For 15 point defects in crystals that contain oxygen, the table gives the maximum atomic spin moment and maximum gap near the Fermi level as calculated with LDA in VASP 6.6.1. We use crystal structures that were previously relaxed with PBE.

| crystal | crystal structure | defect | max. spin moment of an atom (μB) | max. gap near the Fermi level (eV) |
|---|---|---|---|---|
| Al2O3 | R-3c | Al vacancy, cell of 39 atoms | 0.35 | 5.452 |
| SiO2 | P4_12_12 | B-doped, cell of 24 atoms | 0.19 | 5.185 |
| BaSr2P2O8 | R-3m | Sr vacancy, cell of 25 atoms | 0.24 | 5.012 |
| Zr3GeO8 | I-42m | Zr vacancy (8-fold site), cell of 23 atoms | 0.00 | 4.182 |
| CsRbCl2O6 | R3m | Te-doped, cell of 30 atoms | 0.19 | 3.990 |
| ZrHfSi2O8 | I-4 | Zr vacancy, cell of 59 atoms | 0.36 | 3.714 |
| Hf3TiO8 | I-42m | H interstitial, cell of 25 atoms | 0.48 | 3.378 |
| Ba2ZrO4 | I4/mmm | Ba vacancy, cell of 34 atoms | 0.20 | 3.194 |
| ZrHfO4 | P-4m2 | Hf vacancy, cell of 23 atoms | 0.54 | 3.151 |
| Mg2As2O7 | C2/m | Si-doped, cell of 33 atoms | 0.33 | 2.991 |
| KBrO3 | R3m | Br interstitial, cell of 46 atoms | 0.41 | 2.863 |
| Mg2SnO4 | Imma | In-doped, cell of 28 atoms | 0.19 | 2.465 |
| YAlO3 | R3 | 8.33% P | 0.30 | 2.452 |
| LiO | P6_3/mmc | Li vacancy (site 2 of 2), cell of 31 atoms | 0.13 | 1.838 |
| BaTiO3 | P6_3/mmc | Fe-doped, cell of 30 atoms | 1.72 | 0.639 |

Of all crystals listed, Fe-doped BaTiO3 shows the largest maximum atomic spin moment, at 1.72 μB, while the Zr vacancy in Zr3GeO8 shows the smallest, at 0.00 μB. Across the table, the maximum gap near the Fermi level does not follow the maximum atomic spin moment in any clear way. For the 3 crystals that contain barium, we find a mean maximum atomic spin moment of 0.72 μB. The remaining crystals average 0.29 μB.